For 11 crystals that contain hafnium, formation energy and density of states near the Fermi level were calculated with r2SCAN using VASP 6.6.1. The results are tabulated below. The mean atomic mass is not a calculated result but follows from the formula.

<table>
<tr><th>crystal</th><th>structure</th><th>mean atomic mass (u)</th><th>formation energy (eV/atom)</th><th>DOS within 0.2 eV of the Fermi level (states/eV per atom)</th></tr>
<tr><td>HfTiMo2Si4</td><td>C2/m</td><td>66</td><td>-0.380</td><td>0.229</td></tr>
<tr><td>HfWSiC</td><td>R3m</td><td>101</td><td>-0.325</td><td>0.234</td></tr>
<tr><td>Hf3VWC5</td><td>R3m</td><td>83</td><td>-0.782</td><td>0.312</td></tr>
<tr><td>Zr3Hf2N5</td><td>I4/mmm</td><td>70</td><td>-1.987</td><td>0.313</td></tr>
<tr><td>HfTi2MoC4</td><td>C2/m</td><td>52</td><td>-0.821</td><td>0.319</td></tr>
<tr><td>Hf2AlN</td><td>P6_3/mmc</td><td>99</td><td>-1.222</td><td>0.332</td></tr>
<tr><td>ZrHfTi2N4</td><td>P4/mmm</td><td>53</td><td>-1.936</td><td>0.403</td></tr>
<tr><td>HfVCN</td><td>I-4m2</td><td>64</td><td>-1.168</td><td>0.421</td></tr>
<tr><td>HfTa2Nb2Ge5</td><td>R3m</td><td>109</td><td>-0.175</td><td>0.441</td></tr>
<tr><td>ZrHfMoN3</td><td>I4mm</td><td>68</td><td>-1.454</td><td>0.451</td></tr>
<tr><td>HfW</td><td>CsCl type</td><td>181</td><td>0.223</td><td>1.510</td></tr>
</table>

No clear link between the density of states near the Fermi level and the mean atomic mass appears here. Of the crystals listed, 3 contain tungsten. Their mean density of states near the Fermi level is 0.685 states/eV per atom, compared with 0.364 states/eV per atom for the others.